Calculated surface energy and mean nearest-neighbour distance for films with (11-20) faces

This table holds surface energy and mean nearest-neighbour distance for 19 films with (11-20) faces. The values come from PET-MAD-S 1.6 calculations run in UPET 0.3.1.

```
crystal	crystal structure	film	surface energy (J/m²)	mean nearest-neighbour distance (Å)
Hg2TeSe(11-20)	P3m1	8.9 Å	0.146	2.669
GeSn4Te4Se(11-20)	R3m	8.7 Å	0.215	2.865
GaIn2AsN2(11-20)	P3m1	3.6 Å	0.314	2.054
Bi(11-20)	R-3m	6.9 Å	0.520	2.957
Ga2In2As3P(11-20)	R3m	8.2 Å	0.553	2.460
AlGaSbAs(11-20)	R3m	8.4 Å	0.647	2.490
Al2GaSb3(11-20)	P3m1	6.6 Å	0.648	2.646
CuAuSnBi(11-20)	P3m1	6.5 Å	0.665	2.673
CaGa2GeTe(11-20)	P6_3mc	8.5 Å	0.678	2.634
AlGa2P3(11-20)	P3m1	3.9 Å	0.747	2.287
GaInAsN(11-20)	R3m	5.7 Å	0.800	2.073
GaAlP2(11-20)	P3m1	9.6 Å	0.861	2.334
InCuO2(11-20)	R-3m	9.9 Å	1.065	1.901
AlAgO2(11-20)	R-3m	7.3 Å	1.413	1.889
MgGeN2(11-20)	R3m	4.8 Å	1.502	1.834
InAlN2(11-20)	P3m1	9.9 Å	1.509	1.917
TiCu(11-20)	WC type	4.1 Å	1.807	2.576
CoPdO2(11-20)	R-3m	7.0 Å	1.952	1.883
MgTiB4(11-20)	P6/mmm	7.5 Å	3.248	1.924
```

Of all entries, Bi(11-20) has the largest mean nearest-neighbour distance (2.957 Å) and MgGeN2(11-20) the smallest mean nearest-neighbour distance (1.834 Å). In most pairs, the crystal with the higher surface energy has the smaller mean nearest-neighbour distance. The tendency does not hold for CaGa2GeTe(11-20) and GaIn2AsN2(11-20). The surface energy of CaGa2GeTe(11-20) is higher, at 0.678 J/m² against 0.314 J/m², but its mean nearest-neighbour distance is larger: 2.634 Å against 2.054 Å.